Computed density of states near the Fermi level and maximum atomic spin moment for crystals of space group P-6m2

In this section I turn to 6 crystals of space group P-6m2. Their density of states near the Fermi level and maximum atomic spin moment, as listed below, come from calculations with revPBE that I carried out in Quantum ESPRESSO 7.5. I did not relax the structures with the method used for the properties but beforehand, with PBEsol. The mean atomic mass is derived from the formula of each crystal and not from the calculations.

| crystal | DOS within 0.2 eV of the Fermi level (states/eV per atom) | max. spin moment of an atom (μB) | mean atomic mass (u) |
|---|---|---|---|
| In2CuSnO6 | 0.225 | 0.52 | 50.79 |
| FeCo2Ni | 1.055 | 2.33 | 58.10 |
| Sc2V | 1.027 | 1.09 | 46.95 |
| FeNiIr2 | 1.059 | 1.92 | 124.74 |
| FeNiPt2 | 1.052 | 2.91 | 126.17 |
| Co3Pt2Re3 | 0.972 | 1.04 | 140.70 |

The maximum atomic spin moment ranges from 0.52 μB for In2CuSnO6 to 2.91 μB for FeNiPt2. A higher density of states near the Fermi level goes, in most cases, with a larger maximum atomic spin moment. I note an exception in FeNiIr2 and FeNiPt2. Although FeNiIr2 has a higher density of states near the Fermi level (1.059 states/eV per atom) than FeNiPt2 (1.052 states/eV per atom), its maximum atomic spin moment of 1.92 μB is smaller than the 2.91 μB found for FeNiPt2.